### Table of minimum optical phonon frequency, transverse speed of sound and Young's modulus for crystals that contain tantalum

For 8 crystals that contain tantalum, minimum optical phonon frequency, transverse speed of sound and Young's modulus were computed at the PET-OMat-S level with UPET 0.3.1, as listed below. Unlike the other columns, mean atomic mass follows directly from the formula.

```
crystal,min. optical phonon at Γ (cm⁻¹),transverse speed of sound (km/s),mean atomic mass (u),Young's modulus (GPa)
Ta2W3CN4 (P-6m2),51.17,3.106,98.1,384.09
Ta7Cu6 (R-3m),67.33,2.232,126.8,184.04
ZrHfTaNbO8 (Cmm2),72.83,3.246,56.0,206.46
TaSi4C5 (Cm),76.00,4.701,35.3,290.19
Ta5Nb5Ge6 (Cm),87.31,3.140,112.8,273.96
TaGeC2 (R3m),99.34,3.033,69.4,205.31
TaNb2W5 (I4/mmm),130.29,2.293,160.7,224.74
Ta2Nb2C3 (I4/mmm),139.73,3.636,83.4,366.88
```

As a rule, the entries with higher transverse speeds of sound show lower mean atomic masses. The trend breaks for Ta5Nb5Ge6 and TaGeC2. Although the transverse speed of sound of Ta5Nb5Ge6 is higher, at 3.140 km/s against 3.033 km/s, its mean atomic mass of 112.8 u is higher than the 69.4 u of TaGeC2. TaSi4C5 has the highest transverse speed of sound in the table, 4.701 km/s, and Ta7Cu6 the lowest, 2.232 km/s.